For 13 films that contain copper, the maximum atomic spin moment and surface energy were calculated with PBE using VASP 6.6.1 and are given below.

```
crystal,crystal structure,film,max. spin moment of an atom (μB),surface energy (J/m²)
FeCuSeO(11-20),P3m1,7.0 Å,3.5,0.06
CrCuS2(11-20),R3m,3.5 Å,2.9,0.40
Na2CuO2(010),Immm,6.8 Å,0.5,0.61
CrCuF4(100),Cmmm,10.1 Å,3.4,0.73
MgCu2O3(010),Pmmn,14.3 Å,0.3,1.19
CoCu3Ag(010),Imm2,5.5 Å,1.9,1.39
MnCu(11-20),R-3m,6.4 Å,3.9,1.55
MnAlCoCu(110),P4mm,6.3 Å,3.6,1.59
FeCu3(110),P4/mmm,7.2 Å,2.9,1.64
Ni2Cu3(10-11),R-3m,8.7 Å,0.5,1.85
CoNi2Cu(110),P4mm,3.5 Å,1.9,2.03
Co2Cu(100),I4/mmm,6.4 Å,1.8,2.09
Co3NiCu(010),Imm2,3.5 Å,1.8,2.15
```

In the present data, the surface energy and the maximum atomic spin moment are not related in any evident way.